For each of 7 crystals that contain platinum, we calculated the Young's modulus, electronic permittivity and volume per atom with PBEsol, using the unnamed plane-wave code.

```
crystal            Young's modulus (GPa)  electronic relative permittivity  volume per atom (Å³)
SrPtTeO6 (P312)                      120                             4.476                  14.1
Cs2PtH3F3 (Fmm2)                      19                             2.630                  18.8
Cs2PtClF5 (I4mm)                      18                             2.508                  21.9
Cs2PtCl5F (I4mm)                      16                             3.055                  28.6
Cs2PtI2Cl2 (Cmmm)                     14                             3.429                  39.7
Cs2PtI3Cl (Amm2)                      13                             3.339                  44.6
Cs2PtI4 (P4/mmm)                      12                             3.417                  48.6
```

The electronic permittivity ranges from 2.508 for Cs2PtClF5 to 4.476 for SrPtTeO6. The volume per atom and the electronic permittivity appear to vary independently here. Averaged over the 3 crystals that contain fluorine, the electronic permittivity is 2.731. For the remaining crystals the mean is 3.665.